This table gathers the defect formation energy, outward shift of the neighbours and maximum shift of a host atom of 14 point defects in crystals that contain rubidium, all computed at the PBEsol level with GPAW 26.7.0.

| crystal | crystal structure | defect | defect formation energy (eV) | mean outward shift of neighbours (Å) | max. shift of a host atom (Å) |
|---|---|---|---|---|---|
| Cs3Rb2I3Br2 | I4/mmm | Br-on-I antisite (next to 2 Cs and 4 Rb), cell of 30 atoms | -0.36 | -0.088 | 0.172 |
| CsRbH2 | R-3m | Rb-on-Cs antisite, cell of 28 atoms | 0.03 | -0.088 | 0.088 |
| CsRbTeSe4 | Cm | Te-on-Se antisite (site 1 of 2), cell of 28 atoms | 0.24 | 0.049 | 0.132 |
| Cs2Rb | Fmmm | Cs vacancy, cell of 26 atoms | 0.32 | -0.065 | 0.153 |
| RbH | rock salt | H vacancy, cell of 31 atoms | 0.93 | 0.104 | 0.104 |
| RbBr | rock salt | Rb vacancy, cell of 31 atoms | 1.13 | 0.122 | 0.122 |
| CsRbGe2Br6 | Pm | Ge vacancy (site 2 of 2), cell of 29 atoms | 1.56 | -0.245 | 1.766 |
| RbZn4As3 | P4/mmm | As-on-Zn antisite, cell of 32 atoms | 1.65 | 0.071 | 0.213 |
| RbW2O6 | Fm-3m | Rb vacancy, cell of 35 atoms | 2.21 | -0.020 | 0.033 |
| Rb2WCl6 | Fm-3m | Rb vacancy, cell of 35 atoms | 2.77 | 0.008 | 0.047 |
| Rb4MoS4 | P-43m | S vacancy, cell of 35 atoms | 3.10 | 0.575 | 0.575 |
| Rb2Li2SeS | P2_1/m | Se vacancy, cell of 23 atoms | 4.42 | 0.022 | 0.061 |
| RbF | rock salt | Rb vacancy, cell of 31 atoms | 5.68 | 0.181 | 0.203 |
| RbKAl2F8 | Cmmm | Al vacancy, cell of 23 atoms | 16.26 | 0.016 | 1.253 |

No consistent connection between defect formation energy and maximum shift of a host atom can be read from these values. Among these crystals, the Ge vacancy in CsRbGe2Br6 has the largest maximum shift of a host atom, at 1.766 Å, and the Rb vacancy in RbW2O6 the smallest, at 0.033 Å.

All defects are taken to be neutral. Their energies are given for atoms exchanged with the pure elements.